### Computed mean nearest-neighbour distance and density across crystals of three elements

Here are calculated values for 8 crystals of three elements, covering mean nearest-neighbour distance and density, obtained with PET-MAD-S 1.6 using UPET. The mean atomic mass given in the table is derived from the formula alone.

```
crystal  structure  mean nearest-neighbour distance (Å)  density (g/cm³)  mean atomic mass (u)
InAgAu2      F-43m                                 2.89             13.8                 154.2
ScAl3N4         Pm                                 1.90              3.3                  22.7
Al5P4N        Imm2                                 2.19              2.5                  27.3
Ge3Sn2C       Imm2                                 2.23              5.9                  77.9
Li4NF       I4_1/a                                 1.93              1.7                  10.1
CsGeI3         R3m                                 3.07              4.4                 117.2
Al2BiP        R-3m                                 2.65              5.9                  73.5
Ta5NbC6      P-3m1                                 2.23             13.3                  89.1
```

Crystals with a higher mean atomic mass tend to have a larger mean nearest-neighbour distance as well, though the trend is not strict. One pair that goes against the trend is Ta5NbC6 and Al2BiP. The mean atomic mass is 89.1 u for Ta5NbC6 and 73.5 u for Al2BiP, while the mean nearest-neighbour distance is 2.23 Å and 2.65 Å, so the mean nearest-neighbour distance of Ta5NbC6 is smaller despite its higher mean atomic mass. CsGeI3 has the largest mean nearest-neighbour distance in the table at 3.07 Å, while ScAl3N4 has the smallest at 1.90 Å.